**Computed surface energy, mean nearest-neighbour distance, band gap and ionisation energy of selected films with (11-20) faces that contain arsenic**

This table contains 8 films with (11-20) faces that contain arsenic together with their surface energy, mean nearest-neighbour distance, band gap and ionisation energy, each calculated with PBEsol as implemented in VASP.

```
crystal	crystal structure	film	surface energy (J/m²)	mean nearest-neighbour distance (Å)	band gap (eV)	ionisation energy (eV)
In5SbAs4(11-20)	R3m	4.4 Å	0.418	2.612	1.389	5.051
GaInAsP(11-20)	R3m	4.1 Å	0.476	2.385	1.675	5.372
AlGaSbAs(11-20)	P3m1	8.4 Å	0.494	2.492	1.144	5.083
Ga2SbAs(11-20)	R3m	8.3 Å	0.554	2.493	0.731	4.735
Al2Ga2InAs5(11-20)	R3m	8.1 Å	0.656	2.457	0.989	5.123
Ga4InAs2P3(11-20)	R3m	7.9 Å	0.701	2.373	1.073	5.176
Al3In2As2P3(11-20)	R3m	8.1 Å	0.747	2.398	1.244	5.442
B5SbAs4(11-20)	R3m	3.4 Å	1.128	1.996	1.035	5.262
```

- The ionisation energy ranges from 4.735 eV for Ga2SbAs(11-20) to 5.442 eV for Al3In2As2P3(11-20).
- In general, the ionisation energy is lower where the mean nearest-neighbour distance is larger.
- Although the mean nearest-neighbour distance of Al3In2As2P3(11-20) (2.398 Å) is larger than that of Ga4InAs2P3(11-20) (2.373 Å), the ionisation energy of Al3In2As2P3(11-20) (5.442 eV) is higher than that of Ga4InAs2P3(11-20) (5.176 eV).
- A mean ionisation energy of 5.330 eV is found for the 3 crystals that contain phosphorus, and one of 5.051 eV for the rest.